Calculated values (PBEsol, GPAW) of the minimum direct gaps are tabulated for 10 crystals that contain tin. Geometries: relaxed earlier with PBE+D3(BJ). The mean atomic mass requires no calculation beyond the formula.

| crystal | minimum direct gap (eV) | mean atomic mass (u) |
|---|---|---|
| BaSnF4 (P4/nmm) | 3.461 | 55.3 |
| TiSnSeS3 (P3m1) | 0.286 | 57.0 |
| TiSn2Se2S4 (P-3m1) | 0.245 | 63.5 |
| Sn4SeS7 (P3m1) | 1.000 | 64.9 |
| PtSnS4 (P2/m) | 1.003 | 73.7 |
| SnSeS (C2/m) | 0.942 | 76.6 |
| SiSn3Se6S2 (P-3m1) | 0.671 | 76.8 |
| PtSnSe2S2 (P2/m) | 0.540 | 89.3 |
| SnSe2 (CdI2 type) | 0.723 | 92.2 |
| Hf2SnSe6 (P-3m1) | 0.937 | 105.5 |

The minimum direct gap ranges from 0.245 eV for TiSn2Se2S4 to 3.461 eV for BaSnF4. The mean atomic mass is of no clear help in judging the minimum direct gap for these crystals. The 7 crystals that contain sulfur have a mean minimum direct gap of 0.670 eV, the others one of 1.707 eV.